## Calculated mean nearest-neighbour distance and formation energy for crystals that contain silver

We calculate the mean nearest-neighbour distance and formation energy of 10 crystals that contain silver with PBEsol, using VASP 6.6.1, and collect the results below.

| crystal | mean nearest-neighbour distance (Å) | formation energy (eV/atom) |
|---|---|---|
| Ca3Ag2AuSb2P (Pm) | 2.795 | -0.765 |
| AlInAg2Se4 (Pm) | 2.463 | -0.393 |
| LiAg3C2O6 (P1) | 1.564 | -1.053 |
| Ag3PO4 (P-43n) | 1.856 | -1.084 |
| Al4Ag3 (Amm2) | 2.690 | -0.012 |
| InAgSeS (I2_12_12_1) | 2.518 | -0.398 |
| GaCd2AgO4 (Ama2) | 1.989 | -1.081 |
| Ga2CuAgSe4 (P1) | 2.396 | -0.379 |
| InCuAg (I4mm) | 2.729 | 0.029 |
| Ga4Ag (P-6m2) | 2.826 | 0.011 |

At 2.826 Å, the mean nearest-neighbour distance of Ga4Ag is the largest in the set. LiAg3C2O6 has the smallest, 1.564 Å. In general, where the mean nearest-neighbour distance is larger, the formation energy is higher too. The trend fails for Ca3Ag2AuSb2P against Ga2CuAgSe4: Ca3Ag2AuSb2P leads in mean nearest-neighbour distance (2.795 Å against 2.396 Å), but its formation energy is lower (-0.765 eV/atom against -0.379 eV/atom). With a mean nearest-neighbour distance of 2.795 Å for Ca3Ag2AuSb2P and 2.826 Å for Ga4Ag, the two match closely, yet their formation energies differ clearly: -0.765 eV/atom against 0.011 eV/atom.